Formation energy, density of states near the Fermi level, density and volume per atom of crystals of three elements, calculated

We calculated formation energy, density of states near the Fermi level, density and volume per atom for 12 crystals of three elements. The runs used r2SCAN in the unnamed code. Results are in the table.

```
crystal             formation energy (eV/atom)  DOS within 0.2 eV of the Fermi level (states/eV per atom)  density (g/cm³)  volume per atom (Å³)
YAgSn (P-62m)                            −0.66                                                      0.137              7.4                23.586
GaInAg2 (P4/mmm)                          0.05                                                      0.313              8.8                18.794
Ta2CS (R-3m)                             −0.79                                                      0.359             12.2                13.819
Cu2AuSn (P3m1)                            0.27                                                      0.351             10.9                16.803
BaPtSb (P-6m2)                           −1.09                                                      0.620              8.4                29.837
Mg2PtSn (P6_3/mmc)                       −0.60                                                      0.186              7.7                19.480
Pd4SiGe (P-6m2)                          −0.43                                                      0.436             10.0                14.523
GaAu5P (P4/mmm)                           0.10                                                      0.324             14.4                17.821
HfTaSi2 (Pmmm)                           −0.32                                                      0.460             10.5                16.424
Sr3MgO (Pm-3m)                           −1.15                                                      0.700              3.4                29.883
HfTi3N4 (Cmmm)                           −1.91                                                      0.424              7.8                10.069
TaCo2Ru (P4/mmm)                         −0.10                                                      0.893             13.1                12.678
```

GaAu5P has the highest density in the table, at 14.4 g/cm³. Sr3MgO has the lowest, at 3.4 g/cm³. Crystals with a higher formation energy mostly have a higher density as well. Compare GaInAg2 and Ta2CS. Formation energy: 0.05 eV/atom and −0.79 eV/atom. Density: 8.8 g/cm³ and 12.2 g/cm³. So GaInAg2 has the higher formation energy but the lower density.